Listed here are 15 crystals of space group R-3 with their mean nearest-neighbour distances. These are calculated values, obtained with MACE-MPA-0 in MACE, not measurements. Unlike the other columns, the mean atomic mass was not calculated but simply taken from the formula.

| crystal | mean atomic mass (u) | mean nearest-neighbour distance (Å) |
|---|---|---|
| VMnB2O6 | 22.35 | 1.53 |
| CaPbC2O6 | 36.73 | 1.54 |
| ZrHgB2O6 | 40.94 | 1.57 |
| MgGeO3 | 28.99 | 1.92 |
| TiFeO3 | 30.34 | 1.93 |
| Cu2ReMoO6 | 50.52 | 1.96 |
| Li8CeO6 | 19.44 | 1.97 |
| CaLa2TiO6 | 46.18 | 2.09 |
| ScInO3 | 41.55 | 2.10 |
| La2YGaO6 | 53.24 | 2.12 |
| TlSbO3 | 74.83 | 2.13 |
| TaNb6N7 | 59.75 | 2.16 |
| La2HfPbO6 | 75.95 | 2.20 |
| Ir3RuSe8 | 109.12 | 2.49 |
| V6Mo | 57.37 | 2.56 |

The mean nearest-neighbour distance ranges from 1.53 Å for VMnB2O6 to 2.56 Å for V6Mo. As a rule, crystals with a higher mean atomic mass also have a larger mean nearest-neighbour distance, though the tendency is not strict. One exception is CaPbC2O6. Its mean atomic mass is higher than that of Li8CeO6 (36.73 u against 19.44 u), yet its mean nearest-neighbour distance is smaller (1.54 Å against 1.97 Å).